# Table of maximum zone-centre phonon frequency without LO shift, electron–phonon coupling constant, density of states near the Fermi level and basal-plane product of resistivity and mean free path for crystals of space group I4/mmm that contain molybdenum

Below are 9 crystals of space group I4/mmm that contain molybdenum with their maximum zone-centre phonon frequency without LO shift, electron–phonon coupling constant, density of states near the Fermi level and basal-plane product of resistivity and mean free path. The values come from calculations with r2SCAN, run in the unnamed plane-wave code.

| crystal | max. phonon at Γ, no LO shift (cm⁻¹) | electron–phonon coupling λ | DOS within 0.2 eV of the Fermi level (states/eV per atom) | basal-plane product of resistivity and mean free path (×10⁻¹⁶ Ω m²) |
|---|---|---|---|---|
| TiMo2 | 274.0 | 0.35 | 0.761 | 6.28 |
| Ta2Mo3 | 266.5 | 0.30 | 0.524 | 7.27 |
| W2Mo3 | 249.4 | 0.35 | 0.494 | 7.33 |
| WMo2 | 267.4 | 0.36 | 0.514 | 7.34 |
| Nb2Mo3 | 258.6 | 0.27 | 0.526 | 7.60 |
| NbMo2 | 266.1 | 0.23 | 0.457 | 8.07 |
| W2Mo | 257.2 | 0.30 | 0.456 | 8.07 |
| TaMo2 | 279.9 | 0.19 | 0.403 | 8.75 |
| MoSi2 | 442.2 | 0.08 | 0.070 | 65.09 |

At 0.36, the electron–phonon coupling constant of WMo2 is the largest here. The electron–phonon coupling constant of MoSi2, 0.08, is the smallest. Most pairs of crystals follow one pattern. The one with the larger electron–phonon coupling constant has the smaller basal-plane product of resistivity and mean free path. WMo2 and Ta2Mo3 go against this. The electron–phonon coupling constant of WMo2 is larger, 0.36 against 0.30. Yet its basal-plane product of resistivity and mean free path is larger, 7.34 ×10⁻¹⁶ Ω m² against 7.27 ×10⁻¹⁶ Ω m². Of these crystals, 3 contain tungsten. Their mean electron–phonon coupling constant is 0.34, against 0.24 for the others.